**Computed surface energy, electron affinity and ionisation energy of films with (11-20) faces**

Here I collect 7 films with (11-20) faces and give their surface energy, electron affinity and ionisation energy, each calculated with PBEsol using VASP 6.6.1.

```
crystal	crystal structure	film	surface energy (J/m²)	electron affinity (eV)	ionisation energy (eV)
RhF3(11-20)	R-3c	12.2 Å	1.22	6.9	6.92
MgCdTe2(11-20)	R3m	4.6 Å	0.28	3.3	5.67
ZnHgTeSe(11-20)	P3m1	4.3 Å	0.19	3.7	5.63
Al2GaInP4(11-20)	R3m	9.8 Å	0.84	4.5	5.49
NaBiSe2(11-20)	R3m	9.8 Å	0.06	3.9	5.21
ScAlGaN3(11-20)	P3m1	6.4 Å	1.66	2.7	4.69
ScGaN2(11-20)	R3m	9.9 Å	1.44	2.6	4.26
```

- I find the highest ionisation energy for RhF3(11-20), 6.92 eV, and the lowest for ScGaN2(11-20), 4.26 eV.
- As a tendency, the ionisation energy and the electron affinity rise together in this table.
- The tendency does not hold for MgCdTe2(11-20) and Al2GaInP4(11-20). The ionisation energy of MgCdTe2(11-20) is 5.67 eV and that of Al2GaInP4(11-20) is 5.49 eV, but the electron affinity of MgCdTe2(11-20), 3.3 eV, is smaller than the 4.5 eV of Al2GaInP4(11-20).
- The mean ionisation energy is 4.81 eV for the 3 crystals that contain gallium and 5.86 eV for all other crystals here.